For 12 crystals of space group R-3m, the density of states near the Fermi level and volume per atom were calculated at the r2SCAN level using the unnamed code. The results are collected in the following table.

| crystal | DOS within 0.2 eV of the Fermi level (states/eV per atom) | volume per atom (Å³) |
|---|---|---|
| IrRu | 0.875 | 13.856 |
| InCu2N | 0.495 | 13.501 |
| Sc2Ni3S2 | 0.420 | 14.952 |
| Nb4VC5 | 0.419 | 10.805 |
| FeNiSi4 | 0.388 | 12.738 |
| InCuSn | 0.354 | 21.367 |
| CuAuSn | 0.339 | 19.108 |
| NaAg4Sb2 | 0.279 | 22.876 |
| LaZrN2 | 0.264 | 14.618 |
| Ba4MgCdSn2 | 0.213 | 38.488 |
| ZnCd3Se4 | 0.211 | 21.908 |
| Cd4TeS3 | 0.129 | 22.122 |

The volume per atom is largest for Ba4MgCdSn2 and smallest for Nb4VC5, at 38.488 Å³ and 10.805 Å³ respectively. In general, the larger the volume per atom, the lower the density of states near the Fermi level, although the trend is not strict.

An exception: IrRu has a larger volume per atom than Nb4VC5 (13.856 Å³ and 10.805 Å³), but the density of states near the Fermi level of IrRu, 0.875 states/eV per atom, is higher than that of Nb4VC5, 0.419 states/eV per atom. Likewise, InCuSn has a larger volume per atom than LaZrN2, 21.367 Å³ against 14.618 Å³, while the density of states near the Fermi level of InCuSn is higher than that of LaZrN2, 0.354 states/eV per atom against 0.264 states/eV per atom. The 3 crystals that contain cadmium have a mean volume per atom of 27.506 Å³. The others have a mean of 15.980 Å³.